This table gives calculated values of the band gaps for 10 crystals that contain selenium. The calculations used r2SCAN and were carried out in GPAW. Unlike the other quantities, the mean atomic mass is determined by the formula alone and was not calculated.

| crystal | structure | band gap (eV) | mean atomic mass (u) |
|---|---|---|---|
| Sr2PdSe3 | Immm | 0.000 | 86.4 |
| Hg8Te6SeS | Pmm2 | 0.000 | 155.1 |
| InAgSe2 | Amm2 | 0.000 | 95.2 |
| CdAg2SnSe2S2 | Fmm2 | 0.314 | 83.6 |
| TaCu3Se4 | I-42m | 0.552 | 85.9 |
| Zn3Se2S | R3 | 2.076 | 64.4 |
| CdHg2TeSeS | Imm2 | 0.000 | 125.4 |
| Cd8SeS7 | P2/m | 0.433 | 75.2 |
| Bi2SbSe3 | P-3m1 | 0.000 | 129.4 |
| Pb8SeS7 | P2/m | 0.610 | 122.6 |

As a rule, though with some deviations, the crystals whose mean atomic mass is higher are those whose band gap is smaller. One deviation concerns Pb8SeS7 and CdAg2SnSe2S2. The mean atomic mass is higher for Pb8SeS7, at 122.6 u against 83.6 u, but the band gap of Pb8SeS7, 0.610 eV, is larger than that of CdAg2SnSe2S2, 0.314 eV.